The table lists surface energy and mean nearest-neighbour distance for 11 films with (100) faces. All values were calculated with PBEsol in GPAW 26.7.0.

| crystal | crystal structure | film | surface energy (J/m²) | mean nearest-neighbour distance (Å) |
|---|---|---|---|---|
| BaLi2Ga2(100) | I4/mmm | 7.4 Å | 0.68 | 2.717 |
| In2TeS(100) | Pmn2_1 | 4.2 Å | 0.15 | 2.653 |
| Ga3SbS4(100) | I4/mmm | 10.8 Å | 0.27 | 2.541 |
| Al2In3As5(100) | Imm2 | 8.4 Å | 0.63 | 2.514 |
| Al4CuPt(100) | I422 | 9.1 Å | 1.52 | 2.498 |
| Ga2InAs3(100) | Imm2 | 10.2 Å | 0.62 | 2.481 |
| ZrCuSiP(100) | P4/nmm | 7.1 Å | 2.01 | 2.418 |
| Al3As2P(100) | I-4m2 | 4.0 Å | 0.71 | 2.357 |
| CoNiSi4(100) | P4/nmm | 5.6 Å | 1.82 | 2.294 |
| MnP(100) | Pnma | 7.7 Å | 2.91 | 2.264 |
| FeB2(100) | Pnma | 4.8 Å | 3.06 | 1.778 |

Of the crystals in the table, FeB2(100) has the highest surface energy, at 3.06 J/m². The lowest surface energy belongs to In2TeS(100), at 0.15 J/m². A higher surface energy mostly goes with a smaller mean nearest-neighbour distance. This is a tendency, not a strict rule. The tendency fails for BaLi2Ga2(100) and Ga3SbS4(100). The surface energy is 0.68 J/m² for BaLi2Ga2(100) and 0.27 J/m² for Ga3SbS4(100). The mean nearest-neighbour distance is 2.717 Å for BaLi2Ga2(100) and 2.541 Å for Ga3SbS4(100), so that of BaLi2Ga2(100) is larger. The mean surface energy is 0.47 J/m² for crystals that contain indium. There are 3 of them. The remaining crystals average 1.62 J/m².